The table collects calculated ionisation energy, electron affinity and band gap for 20 films that contain aluminium. The method was HSE06@PBE, and the program GPAW 26.7.0. The calculations use structures that had previously been relaxed with r2SCAN.

<table>
<tr><th>crystal</th><th>crystal structure</th><th>film</th><th>ionisation energy (eV)</th><th>electron affinity (eV)</th><th>band gap (eV)</th></tr>
<tr><td>AlInTl2Se4(100)</td><td>I-42m</td><td>8.0 Å</td><td>6.374</td><td>4.72</td><td>1.650</td></tr>
<tr><td>AlGa2As3(11-20)</td><td>P3m1</td><td>6.0 Å</td><td>5.551</td><td>4.61</td><td>0.938</td></tr>
<tr><td>Al2GaSb2As(100)</td><td>Imm2</td><td>6.4 Å</td><td>5.336</td><td>4.57</td><td>0.770</td></tr>
<tr><td>AlAs(110)</td><td>zinc blende</td><td>10.1 Å</td><td>5.746</td><td>4.25</td><td>1.496</td></tr>
<tr><td>Al6SbAs3P2(010)</td><td>Cm</td><td>6.1 Å</td><td>5.706</td><td>4.15</td><td>1.554</td></tr>
<tr><td>InAlN2(11-20)</td><td>R3m</td><td>8.3 Å</td><td>5.905</td><td>4.07</td><td>1.834</td></tr>
<tr><td>AlSb(110)</td><td>zinc blende</td><td>10.9 Å</td><td>5.159</td><td>4.01</td><td>1.154</td></tr>
<tr><td>Al4GaP5(100)</td><td>Imm2</td><td>7.8 Å</td><td>6.154</td><td>3.98</td><td>2.175</td></tr>
<tr><td>Al2GaAsP2(010)</td><td>Imm2</td><td>7.8 Å</td><td>5.890</td><td>3.95</td><td>1.940</td></tr>
<tr><td>Al3As2P(100)</td><td>I-4m2</td><td>8.0 Å</td><td>5.883</td><td>3.94</td><td>1.940</td></tr>
<tr><td>Al2GaAs3(010)</td><td>Imm2</td><td>12.1 Å</td><td>5.545</td><td>3.84</td><td>1.709</td></tr>
<tr><td>Al2GaSbAs2(100)</td><td>I-4m2</td><td>8.4 Å</td><td>5.222</td><td>3.78</td><td>1.442</td></tr>
<tr><td>AlGaInAs3(11-20)</td><td>P3m1</td><td>8.3 Å</td><td>5.472</td><td>3.69</td><td>1.784</td></tr>
<tr><td>AlIn2Sb3(11-20)</td><td>P3m1</td><td>9.1 Å</td><td>4.977</td><td>3.64</td><td>1.337</td></tr>
<tr><td>AlP(11-20)</td><td>wurtzite</td><td>11.6 Å</td><td>6.209</td><td>3.57</td><td>2.642</td></tr>
<tr><td>AlGa5N6(10-10)</td><td>P31m</td><td>9.5 Å</td><td>6.742</td><td>3.47</td><td>3.272</td></tr>
<tr><td>AlGa2N3(100)</td><td>Imm2</td><td>6.3 Å</td><td>6.590</td><td>3.47</td><td>3.122</td></tr>
<tr><td>AlBN2(010)</td><td>Cm</td><td>4.0 Å</td><td>5.683</td><td>3.15</td><td>2.532</td></tr>
<tr><td>GaAlN2(100)</td><td>Pca2_1</td><td>13.6 Å</td><td>6.532</td><td>3.05</td><td>3.481</td></tr>
<tr><td>K2NaAlF6(110)</td><td>Fm-3m</td><td>11.5 Å</td><td>9.267</td><td>1.76</td><td>7.512</td></tr>
</table>

The band gap ranges from 0.770 eV for Al2GaSb2As(100) to 7.512 eV for K2NaAlF6(110). Crystals with a larger band gap mostly have a higher ionisation energy as well. An exception is AlBN2(010): its band gap is larger than that of AlInTl2Se4(100) (2.532 eV against 1.650 eV), yet its ionisation energy is lower (5.683 eV against 6.374 eV). Dividing the table into the 9 crystals that contain arsenic and those that do not gives mean band gap values of 1.508 eV and 2.792 eV respectively.